The following 11 crystals of space group R-3m were calculated with MACE-MPA-0 in MACE 0.3.16. The table gives their elastic constant C13, formation energy, elastic constant C33 and Poisson's ratio.

```
crystal     C13 (GPa)  formation energy (eV/atom)  C33 (GPa)  Poisson's ratio
Mn2CdFe4Sn       58.6                       0.260     238.28           0.3489
AlRe3           217.1                       0.088     508.75           0.3964
Co3Rh           107.8                       0.078     387.81           0.2766
Al2CuB6          91.5                       0.078     336.39           0.3773
MgZrBi2          44.6                      -0.157      60.44           0.3269
Ti2Nb2MoC5      213.4                      -0.541     490.58           0.2539
Y3In2N5          75.8                      -0.931     262.64           0.2685
Zr3Hf2C5        150.9                      -0.936     529.26           0.2177
Hf2Ti2C3N       146.0                      -1.122     492.19           0.2185
Y4InN5           78.3                      -1.335     305.12           0.2379
Y4AlN5           81.3                      -1.516     342.14           0.2803
```

Of the crystals in the table, Mn2CdFe4Sn has the highest formation energy, at 0.260 eV/atom, and Y4AlN5 has the lowest formation energy, at -1.516 eV/atom. Crystals with a higher formation energy tend to have a higher Poisson's ratio as well, though not without exception. The tendency does not hold for Ti2Nb2MoC5 and Y4AlN5. Although Ti2Nb2MoC5 has a higher formation energy (-0.541 eV/atom against -1.516 eV/atom), its Poisson's ratio is lower (0.2539 against 0.2803). A further case concerns Zr3Hf2C5 and Y4InN5. Here Zr3Hf2C5 has the higher formation energy, -0.936 eV/atom against -1.335 eV/atom for Y4InN5, and its Poisson's ratio (0.2177) is still lower than that of Y4InN5 (0.2379). Crystals that contain nitrogen, 4 in total, average -1.226 eV/atom in formation energy, compared with -0.161 eV/atom for the remaining ones.